Crystals with the Heusler structure: calculated density of states near the Fermi level and lattice parameter a

The table lists the density of states near the Fermi level and lattice parameter a of 9 crystals with the Heusler structure, calculated with r2SCAN in VASP.

\begin{tabular}{lrr}
\hline
crystal & DOS within 0.2 eV of the Fermi level (states/eV per atom) & a (Å) \\
\hline
NaSrHg2 & 0.82 & 7.68 \\
LiInAg2 & 0.27 & 6.57 \\
LiGa2Ge & 0.57 & 6.55 \\
ZrRu2Sn & 0.09 & 6.44 \\
LiGaAg2 & 0.26 & 6.30 \\
LiAlAg2 & 0.26 & 6.28 \\
ZrGaNi2 & 0.76 & 6.06 \\
LiZn2Pt & 0.29 & 6.04 \\
MnGaNi2 & 0.69 & 5.77 \\
\hline
\end{tabular}

No clear trend links the lattice parameter a to the density of states near the Fermi level among these crystals.